A table of surface energy and work function for films with (110) faces that contain indium

For 13 films with (110) faces that contain indium the table gives surface energy and work function, each value calculated at the PBEsol level with GPAW 26.7.0.

```
crystal        crystal structure    film  surface energy (J/m²)  work function (eV)
LiIn(110)              CsCl type  18.9 Å                  0.483                3.57
InFeCo2(110)             Heusler   6.2 Å                  1.935                4.65
Li2InPd(110)               F-43m   4.5 Å                  0.858                3.69
Al3InCu2(110)               Fmm2   6.5 Å                  1.072                4.45
In(110)                      bcc  13.1 Å                  0.462                3.95
In2Pt(110)          antifluorite   6.8 Å                  1.068                4.46
In2Au(110)          antifluorite   9.2 Å                  0.726                4.36
InN(110)               rock salt   9.9 Å                  1.667                4.43
LiInCuAu(110)              F-43m   6.6 Å                  0.879                3.90
LiInAgPd(110)              F-43m   9.0 Å                  1.085                4.30
InBi(110)            zinc blende   7.1 Å                  0.352                4.26
In6CuAg(110)                C2/m   7.8 Å                  0.479                4.11
LiIn2Ru(110)             Heusler   9.1 Å                  1.070                4.30
```

Of all the crystals here, the surface energy is highest for InFeCo2(110) (1.935 J/m²) and lowest for InBi(110) (0.352 J/m²). The work function and the surface energy go the same way on the whole, in that the larger the one, the higher the other, as a rule rather than without fail. An exception is InBi(110): its work function is larger than that of Li2InPd(110) (4.26 eV against 3.69 eV), yet its surface energy is lower (0.352 J/m² against 0.858 J/m²). InBi(110) and LiIn2Ru(110) have nearly the same work function, 4.26 eV and 4.30 eV, yet their surface energies are clearly apart, at 0.352 J/m² and 1.070 J/m².